## Calculated mean nearest-neighbour distance and Debye temperature of crystals that contain oxygen

I calculated the mean nearest-neighbour distance and Debye temperature for 7 crystals that contain oxygen with r2SCAN, using VASP 6.6.1, and list the results below.

```
crystal                    mean nearest-neighbour distance (Å)  elastic Debye temperature (K)
Al4CN2O (I-42m)                                           1.91                            890
Ba2YBiO6 (Fm-3m)                                          2.30                            433
BaNbO3 (cubic perovskite)                                 2.24                            527
MgAlGaO4 (Imma)                                           1.94                            720
Mg2Al3GaO8 (R-3m)                                         1.93                            787
WO (Pm-3m)                                                2.06                            420
KLaTi2O6 (P4/mmm)                                         2.10                            673
```

Al4CN2O has the highest Debye temperature in the table, at 890 K, and WO the lowest, at 420 K. On the whole, the Debye temperature falls as the mean nearest-neighbour distance rises, though not for every pair.

BaNbO3 and WO go against this: BaNbO3 has the larger mean nearest-neighbour distance of the two (2.24 Å against 2.06 Å), yet its Debye temperature is higher (527 K against 420 K). The 3 crystals that contain aluminium have a mean Debye temperature of 799 K, against 513 K for the others.